### Young's modulus and Poisson's ratio of crystals of the Cu3Au type that contain palladium, calculated values

This entry collects the Young's modulus and Poisson's ratio of 16 crystals of the Cu3Au type that contain palladium. The values are results of PET-OMat-S calculations performed with UPET 0.3.1.

```
crystal  Young's modulus (GPa)  Poisson's ratio
Mg3Pd                     57.0             0.34
AuPd3                    105.7             0.39
TaPd3                    109.9             0.41
PdPt3                    117.8             0.41
Pd3Pt                    124.0             0.39
YPd3                     127.1             0.32
MnPd3                    130.8             0.34
ScPd3                    138.0             0.34
Pd3Ge                    154.8             0.35
FePd3                    170.9             0.30
Pd3Ir                    193.0             0.33
Pd3Ru                    199.4             0.31
Ni3Pd                    210.1             0.31
Co3Pd                    224.7             0.28
PdRh3                    268.6             0.30
PdRu3                    389.7             0.25
```

In general, a higher Poisson's ratio is accompanied by a lower Young's modulus, though the relation is not strict. Compare Pd3Pt and Mg3Pd: the Poisson's ratio is higher for Pd3Pt (0.39 against 0.34), whereas the Young's modulus of Pd3Pt is higher (124.0 GPa against 57.0 GPa). This does not follow the tendency.